Calculated effective electron mass, effective hole mass and band gap for crystals that contain magnesium

Here are effective electron mass, effective hole mass and band gap for 9 crystals that contain magnesium. None of these are measured. They were calculated with TASK in GPAW 26.7.0. These calculations start from structures relaxed with HSE06. Note on the mass column: it is taken from the formula, not from the calculations.

| crystal | structure | mean atomic mass (u) | electron mass (mₑ) | hole mass (mₑ) | band gap (eV) |
|---|---|---|---|---|---|
| MgMnCu4Si2S8 | Pm | 40.4 | 1.415 | 1.02 | 2.2 |
| MgZnPbSe3 | P3m1 | 89.0 | 0.840 | 0.78 | 2.3 |
| KMg4As2P | P4/mmm | 39.6 | 0.382 | 0.70 | 2.2 |
| MgS | wurtzite | 28.2 | 0.324 | 0.87 | 6.0 |
| MgCuAgSiS4 | I-4 | 44.0 | 0.321 | 0.99 | 2.9 |
| CaMgPb2P4 | I-4 | 75.3 | 0.288 | 0.49 | 1.3 |
| MgCu2GeSe2S2 | C2 | 55.8 | 0.284 | 0.59 | 1.4 |
| MgZn2CdS4 | I-42m | 49.5 | 0.270 | 0.57 | 3.7 |
| MgPbP2 | I-42d | 73.4 | 0.199 | 0.31 | 1.3 |

The effective electron mass ranges from 0.199 mₑ for MgPbP2 to 1.415 mₑ for MgMnCu4Si2S8. There is a tendency here. A larger effective hole mass mostly means a larger effective electron mass. MgCuAgSiS4 and MgZnPbSe3 are one exception. The effective hole mass of MgCuAgSiS4 is larger (0.99 mₑ against 0.78 mₑ). But its effective electron mass is smaller (0.321 mₑ against 0.840 mₑ).

These calculations do not show whether all of these crystals can be made. Some exist only on paper.